## Crystals of space group I-42d: band gaps

Calculated data: band gaps of 15 crystals of space group I-42d. Method: AM05. Program: Quantum ESPRESSO. Relaxation of the structures was done earlier, with PBEsol. The mean atomic mass is given for reference. It follows directly from the formula.

| crystal | band gap (eV) | mean atomic mass (u) |
|---|---|---|
| SiO2 | 5.9 | 20 |
| MgSiN2 | 3.4 | 20 |
| NaAlSe2 | 2.6 | 52 |
| SnO2 | 2.4 | 50 |
| ZrS2 | 1.9 | 52 |
| SnS2 | 1.8 | 61 |
| TiS2 | 1.4 | 37 |
| MgHfAs2 | 1.2 | 88 |
| AlAgTe2 | 1.1 | 98 |
| AlAgSe2 | 1.1 | 73 |
| MgSiSb2 | 0.9 | 74 |
| InCuSe2 | 0.0 | 84 |
| GaAuS2 | 0.0 | 83 |
| WS2 | 0.0 | 83 |
| In2SbAs | 0.0 | 107 |

Mean atomic mass and band gap tend to move in opposite directions. Where the mean atomic mass is higher, the band gap is mostly smaller. An example that breaks the trend is AlAgTe2, whose mean atomic mass of 98 u is higher than the 83 u of GaAuS2, but whose band gap of 1.1 eV is larger than the 0.0 eV of GaAuS2. Crystals that contain silicon number 3. On average their band gap is 3.4 eV. For the remaining crystals it is 1.1 eV.